Here are calculated volume per atom and density for 12 crystals of space group P-31m. The calculations were done with LDA in VASP 6.6.1.

```
crystal   volume per atom (Å³)  density (g/cm³)
Ta2N                    12.929             16.1
Ta6CN2                  13.091             15.9
Ta2C                    13.425             15.4
W2Si                    17.249             12.7
Mo2C                    12.091              9.3
Nb2N                    12.988              8.5
Nb6CN2                  13.384              8.2
AlPbTe3                 30.242              6.8
V6CN2                   10.166              6.3
AlGeTe3                 28.581              5.6
SrAs2O6                 12.222              5.0
MgSn2Br6                29.436              4.6
```

Of all entries, AlPbTe3 has the largest volume per atom, at 30.242 Å³, and V6CN2 has the smallest, at 10.166 Å³. Knowing the volume per atom of a crystal here tells you little about its density. The density follows from two numbers: the mean atomic mass and the volume per atom. Dividing the first (in u) by the second (in Å³) and multiplying by 1.6605 gives g/cm³. Of the entries, 5 contain carbon. Their mean volume per atom is 12.431 Å³, while the other crystals come to 20.521 Å³. For Ta2N the volume per atom is 12.929 Å³ and for Nb2N it is 12.988 Å³, nearly the same, while the density is 16.1 g/cm³ for Ta2N and 8.5 g/cm³ for Nb2N.